For 14 crystals that contain tungsten, the table reports the formation energy, mean nearest-neighbour distance and density, computed at the rev-vdW-DF2 level in CP2K 2026.2.

```
crystal     structure  formation energy (eV/atom)  mean nearest-neighbour distance (Å)  density (g/cm³)
WN          NiAs type                       -0.47                                2.184             16.3
HfWN2              Cm                       -1.12                                2.197             14.9
ZrWN2           P-3m1                       -1.02                                2.218             11.3
Ti3Al2W3C4      P-3m1                       -0.56                                2.228              9.0
W3SnS8           Imm2                       -0.67                                2.438              6.6
ZrW2S6          P-3m1                       -1.03                                2.468              6.3
ReWTeS3          P3m1                       -0.41                                2.471              8.2
WSe3        ReO3 type                        0.32                                2.472              5.8
TaWSe3S          P3m1                       -0.77                                2.538              8.4
NbVWSi6          Fmm2                       -0.31                                2.610              6.6
W4Te5Se3           Pm                       -0.14                                2.692              9.0
AgW              Pmma                        0.69                                2.703             14.7
Ti3WTe8          Imm2                       -0.43                                2.788              6.7
TaWTe4          P-6m2                       -0.12                                2.790              8.9
```

Across the table, the mean nearest-neighbour distance mostly rises with the formation energy, though not in every case. WN and ZrW2S6 run against the tendency: with a formation energy of -0.47 eV/atom against -1.03 eV/atom, WN has the higher formation energy, whereas its mean nearest-neighbour distance, 2.184 Å against 2.468 Å, is smaller. WSe3 and Ti3WTe8 also do not follow the tendency. The formation energy of WSe3 is 0.32 eV/atom and that of Ti3WTe8 is -0.43 eV/atom, so WSe3 has the higher formation energy. Its mean nearest-neighbour distance, however, is 2.472 Å, which is smaller than the 2.788 Å of Ti3WTe8.